## Data on sheets that contain sulfur: electron affinity, ionisation energy and minimum direct gap

The table lists the electron affinity, ionisation energy and minimum direct gap of 6 sheets that contain sulfur, calculated with PBE+D3 in PySCF 2.15.1. The crystal structures were relaxed beforehand with PBE+D3(BJ).

| crystal | form | electron affinity (eV) | ionisation energy (eV) | minimum direct gap (eV) |
|---|---|---|---|---|
| InS | single layer | 4.699 | 6.526 | 1.910 |
| GaS | 4 layers | 3.876 | 5.604 | 1.782 |
| SnS2 | 2 layers | 5.322 | 6.759 | 1.704 |
| GaInSeS | single layer | 4.442 | 5.799 | 1.357 |
| Sb4Se3S3 | 2 layers | 4.225 | 5.133 | 1.036 |
| Sb2S3 | 2 layers | 5.299 | 5.821 | 0.531 |

At 5.322 eV, the electron affinity of SnS2 is the largest in the table. The smallest is that of GaS, at 3.876 eV. Crystals with a larger electron affinity mostly have a higher ionisation energy as well. Sb4Se3S3 departs from this pattern relative to GaS. Its electron affinity is larger, 4.225 eV against 3.876 eV, while its ionisation energy is lower, 5.133 eV against 5.604 eV.